Estimated Vickers hardness and transverse speed of sound in a set of crystals that contain gallium

The table below lists the estimated Vickers hardness and transverse speed of sound of 17 crystals that contain gallium, all of which were calculated with PBEsol in VASP 6.6.1.

```
crystal               estimated Vickers hardness (GPa)  transverse speed of sound (km/s)
AlGa2In3Sb6 (C222)                                3.64                               2.1
AlGa2InSb4 (Amm2)                                 4.00                               2.2
AlGaIn2SbAs3 (Pmm2)                               4.53                               2.4
AlGaIn2As4 (Cm)                                   4.97                               2.5
AlGa3SbAs3 (P3m1)                                 5.01                               2.6
Al2GaIn2As5 (R3m)                                 5.06                               2.6
Ga3In2As5 (Cm)                                    5.24                               2.5
Al3Ga3Sb2As3P (P31m)                              5.64                               2.9
Al3Ga3Sb2As3P (Cm)                                5.75                               2.9
Ga5InAs6 (P31m)                                   5.87                               2.7
Ga2In3P5 (Imm2)                                   5.87                               2.9
Ga2InAs2P (Imm2)                                  5.90                               2.8
Ga4SbN3 (P-43m)                                   6.13                               2.6
Al2GaInP4 (P-42m)                                 6.47                               3.5
AlGa5As2N4 (P3m1)                                 8.39                               3.2
Ga2BP3 (I-4m2)                                   10.30                               4.1
GaB2SbAs2 (I-4m2)                                10.95                               3.6
```

Of all the crystals in the table, GaB2SbAs2 has the highest estimated Vickers hardness at 10.95 GPa, while AlGa2In3Sb6 has the lowest estimated Vickers hardness at 3.64 GPa. The estimated Vickers hardness and the transverse speed of sound appear to be linked, since a higher estimated Vickers hardness generally comes with a higher transverse speed of sound in this set. Ga4SbN3 does not follow this trend, however: its estimated Vickers hardness is higher than that of Al3Ga3Sb2As3P (P31m) (6.13 GPa against 5.64 GPa), yet its transverse speed of sound, 2.6 km/s, is lower than the 2.9 km/s of Al3Ga3Sb2As3P (P31m). The 10 crystals that contain indium have a mean estimated Vickers hardness of 5.16 GPa, compared with 7.45 GPa for the rest.

These calculations cannot tell whether every one of these crystals can be produced, and some of them are known only as hypothetical structures.